# Young's modulus and elastic constant C12 in crystals that contain chlorine

Below you find the Young's modulus and elastic constant C12 of 6 crystals that contain chlorine. None of these values were measured. They were calculated with rev-vdW-DF2 in Quantum ESPRESSO 7.5. The column with the mean atomic mass needs no calculation. You can get it from the formula alone.

| crystal | mean atomic mass (u) | Young's modulus (GPa) | C12 (GPa) |
|---|---|---|---|
| PCl3 (P6_3) | 34.3 | 9.8 | 4 |
| SnCl4 (P-43m) | 52.1 | 10.6 | 4 |
| AuCl (P4_2/ncm) | 116.2 | 17.4 | 20 |
| HgCl (I4/mmm) | 118.0 | 20.1 | 18 |
| CdCl2 (R-3m) | 61.1 | 26.4 | 21 |
| LaTeCl (P6_3mc) | 100.7 | 44.1 | 31 |

The Young's modulus is highest for LaTeCl. Its value is 44.1 GPa. The Young's modulus is lowest for PCl3. Its value is 9.8 GPa. Now compare the Young's modulus with the elastic constant C12. Crystals with a higher Young's modulus mostly have a higher elastic constant C12 as well. This is a tendency, not a strict rule. The trend has exceptions, and HgCl and AuCl are one example. HgCl has a higher Young's modulus than AuCl (20.1 GPa versus 17.4 GPa). Still, the elastic constant C12 of HgCl is lower (18 GPa versus 20 GPa).